# Calculated band gaps for crystals of space group Fddd

None of the values in this table are measured. The band gaps of these 6 crystals of space group Fddd come from LDA calculations carried out in the unnamed plane-wave code. The mean atomic mass in the table is not a calculated result. It follows directly from the chemical formula.

```
crystal  band gap (eV)  mean atomic mass (u)
TiGe2              0.0                 64.38
Al2Ru              0.1                 51.68
RuAl2              0.1                 51.68
S                  1.6                 32.06
Na2MoO4            4.1                 29.42
SiO2               5.6                 20.03
```

The largest band gap in the table belongs to SiO2, at 5.6 eV, and the smallest to TiGe2, at 0.0 eV.